11 point defects in crystals that contain nitrogen with their distance to the site's neighbours, substitution energy and change in volume per atom, calculated with MACE-MPA-0 in MACE.

```
crystal	crystal structure	defect	mean distance to neighbours (Å)	substitution energy (eV)	change in volume (%)
KN3	I4/mcm	C-doped, +1.5% biaxial strain in the (001) plane, cell of 32 atoms	2.8093	1.67	1.31
SrN2	I4/mmm	C-doped, cell of 24 atoms	1.2059	0.10	0.76
YSc2N3	P-3m1	Zr-doped, cell of 24 atoms	2.2822	-0.24	0.13
YScGaN3	P3m1	Zn-doped, cell of 24 atoms	2.2706	0.66	0.81
AlB2N3	I-4m2	Cd-doped, cell of 30 atoms	2.0610	5.71	3.57
ScN	rock salt	O-doped, cell of 32 atoms	2.2964	-3.41	-0.56
HfTiN2	P4/mmm	Zr-doped, cell of 32 atoms	2.2467	0.37	0.44
Zr4Ti4N5	P-4m2	V-doped, cell of 26 atoms	2.1729	1.03	-0.46
ZrTaCN	P4/mmm	Se-doped, cell of 32 atoms	2.4729	4.00	3.66
HfN	rock salt	Sn-doped, cell of 32 atoms	2.2829	6.36	0.88
Hf2TiCN2	P-3m1	Zr-doped, cell of 24 atoms	2.2993	0.33	0.50
```

Where change in volume per atom is larger, substitution energy is mostly higher as well. For C-doped SrN2 the change in volume per atom is larger than for V-doped Zr4Ti4N5 (0.76 %, −0.46 %), but the substitution energy is lower (0.10 eV, 1.03 eV).